We consider 8 films that contain oxygen. Their mean nearest-neighbour distance and surface energy, given in the table, are results of SevenNet-0 calculations carried out in SevenNet 0.13.0.

```json
[
  {"crystal": "HfTi2N2O(110)", "crystal structure": "I4mm", "film": "4.3 Å", "mean nearest-neighbour distance (Å)": 2.033, "surface energy (J/m²)": 1.17},
  {"crystal": "MgZnO2(11-20)", "crystal structure": "P3m1", "film": "4.9 Å", "mean nearest-neighbour distance (Å)": 1.925, "surface energy (J/m²)": 1.16},
  {"crystal": "SnSiO4(100)", "crystal structure": "P-42_1m", "film": "6.8 Å", "mean nearest-neighbour distance (Å)": 1.752, "surface energy (J/m²)": 0.75},
  {"crystal": "Li2AlGaO4(010)", "crystal structure": "C2/m", "film": "5.7 Å", "mean nearest-neighbour distance (Å)": 1.881, "surface energy (J/m²)": 1.50},
  {"crystal": "CuBiSeO(100)", "crystal structure": "P4/nmm", "film": "5.8 Å", "mean nearest-neighbour distance (Å)": 2.304, "surface energy (J/m²)": 0.40},
  {"crystal": "Sr4Sb2O(100)", "crystal structure": "I4/mmm", "film": "7.5 Å", "mean nearest-neighbour distance (Å)": 2.841, "surface energy (J/m²)": 0.48},
  {"crystal": "HfO2(010)", "crystal structure": "Pnma", "film": "6.6 Å", "mean nearest-neighbour distance (Å)": 2.092, "surface energy (J/m²)": 0.62},
  {"crystal": "CaZrO3(100)", "crystal structure": "Pnma", "film": "8.7 Å", "mean nearest-neighbour distance (Å)": 2.105, "surface energy (J/m²)": 1.10}
]
```

A higher surface energy is generally accompanied by a smaller mean nearest-neighbour distance in this table. Consider, as a counterexample, HfTi2N2O(110) and SnSiO4(100). The surface energy is 1.17 J/m² for HfTi2N2O(110) and 0.75 J/m² for SnSiO4(100), whereas the mean nearest-neighbour distance is 2.033 Å and 1.752 Å, so the mean nearest-neighbour distance of HfTi2N2O(110) is larger despite its higher surface energy. The mean nearest-neighbour distance ranges from 1.752 Å for SnSiO4(100) to 2.841 Å for Sr4Sb2O(100).